Table of band gap and electron affinity for films that contain germanium

The table below lists the band gap and electron affinity of 8 films that contain germanium, all calculated with r2SCAN in the unnamed code. Before these calculations, the structures were relaxed with a different method, PBE.

| crystal | crystal structure | film | band gap (eV) | electron affinity (eV) |
|---|---|---|---|---|
| Sc2GeTe3Se(100) | Imm2 | 11.6 Å | 0.8 | 4.1 |
| GeSn(110) | zinc blende | 4.4 Å, H-capped | 1.7 | 3.4 |
| Ge2BiSbTe5(010) | Cm | 12.3 Å | 0.7 | 4.1 |
| Ag4GeCS6(010) | Cm | 11.8 Å | 0.9 | 4.8 |
| AuGe2SbTe5(11-20) | P3m1 | 8.6 Å | 0.5 | 4.4 |
| Si2GeC(100) | Pmn2_1 | 6.7 Å | 0.8 | 4.4 |
| MgGeO3(001) | C2/m | 11.5 Å | 1.9 | 4.7 |
| SiGe(10-10) | R-3m | 5.7 Å, H-capped | 1.8 | 3.3 |

The band gap spans from 0.5 eV for AuGe2SbTe5(11-20) to 1.9 eV for MgGeO3(001). The band gap does not follow the electron affinity in any obvious direction for this set. Averaged over the 3 crystals that contain tellurium, the band gap is 0.7 eV. For the rest it is 1.4 eV.